**Calculated lattice parameter b, lattice parameter a and density for crystals of space group Cmm2 that contain mercury**

Listed here are 6 crystals of space group Cmm2 that contain mercury and their lattice parameter b, lattice parameter a and density, each value calculated by VASP with PBE.

| crystal | b (Å) | a (Å) | density (g/cm³) |
|---|---|---|---|
| Zn2CdHgTe2Se2 | 8.7824 | 8.6878 | 6.0 |
| Zn2Cd3Hg3Se8 | 8.6373 | 8.6390 | 6.2 |
| Zn2Hg3Pb3Se8 | 8.9688 | 8.9536 | 6.4 |
| CdHg3Te2S2 | 8.9399 | 8.9389 | 6.8 |
| CdHg3Te2Se2 | 9.1299 | 9.1286 | 7.0 |
| Zn4CoCuHg4 | 8.3425 | 6.0311 | 9.5 |

The order by lattice parameter a and the order by lattice parameter b coincide throughout. CdHg3Te2Se2 has the largest lattice parameter a at 9.1286 Å. Zn4CoCuHg4 has the smallest lattice parameter a at 6.0311 Å. Lattice parameter a averages 8.9184 Å over the 3 crystals that contain tellurium and 7.8746 Å over the remaining ones.